**Crystals of three elements: elastic constant C44, longitudinal speed of sound, elastic constant C11 and Poisson's ratio**

This brief covers 16 crystals of three elements. Their elastic constant C44, longitudinal speed of sound, elastic constant C11 and Poisson's ratio were calculated with PET-OMAD-S, run in UPET.

<table>
<tr><th>crystal</th><th>structure</th><th>C44 (GPa)</th><th>longitudinal speed of sound (km/s)</th><th>C11 (GPa)</th><th>Poisson's ratio</th></tr>
<tr><td>GaIn5Sb6</td><td>P3m1</td><td>16.79</td><td>3.5</td><td>67</td><td>0.3003</td></tr>
<tr><td>Zn3HgSe4</td><td>P3m1</td><td>19.60</td><td>3.8</td><td>85</td><td>0.3252</td></tr>
<tr><td>KYTe2</td><td>R-3m</td><td>19.92</td><td>3.4</td><td>56</td><td>0.2446</td></tr>
<tr><td>Zn5Te2Se3</td><td>R3m</td><td>20.89</td><td>4.0</td><td>95</td><td>0.3104</td></tr>
<tr><td>KTlO2</td><td>R-3m</td><td>30.81</td><td>4.1</td><td>135</td><td>0.3127</td></tr>
<tr><td>ZnHgS2</td><td>P4/mmm</td><td>32.26</td><td>4.1</td><td>128</td><td>0.3276</td></tr>
<tr><td>InCuAu2</td><td>P3m1</td><td>33.67</td><td>3.3</td><td>130</td><td>0.4122</td></tr>
<tr><td>AlIn3N4</td><td>P3m1</td><td>47.65</td><td>5.9</td><td>217</td><td>0.3265</td></tr>
<tr><td>Ti2TaBi</td><td>P4/mmm</td><td>51.97</td><td>3.9</td><td>155</td><td>0.3433</td></tr>
<tr><td>In2Pt8Sb</td><td>P4/mmm</td><td>70.77</td><td>4.0</td><td>248</td><td>0.3662</td></tr>
<tr><td>Sc3InC</td><td>Pm-3m</td><td>77.66</td><td>6.6</td><td>212</td><td>0.1816</td></tr>
<tr><td>SrHfO3</td><td>cubic perovskite</td><td>78.53</td><td>6.3</td><td>355</td><td>0.2538</td></tr>
<tr><td>LiCo2Ge</td><td>Heusler</td><td>124.06</td><td>6.2</td><td>259</td><td>0.2496</td></tr>
<tr><td>CrW2O9</td><td>P-3m1</td><td>148.72</td><td>7.8</td><td>352</td><td>0.2991</td></tr>
<tr><td>Ta2Nb3C5</td><td>R-3m</td><td>182.54</td><td>6.7</td><td>467</td><td>0.2863</td></tr>
<tr><td>Hf3NbB8</td><td>P6/mmm</td><td>228.52</td><td>7.0</td><td>538</td><td>0.1569</td></tr>
</table>

On the whole, the elastic constant C44 rises with the elastic constant C11. For GaIn5Sb6 and KYTe2 the order is different: GaIn5Sb6 has the higher elastic constant C11 (67 GPa versus 56 GPa), while its elastic constant C44 (16.79 GPa) is lower than that of KYTe2 (19.92 GPa). The mean elastic constant C44 is 24.25 GPa over the 3 crystals that contain zinc and 85.51 GPa over the remainder.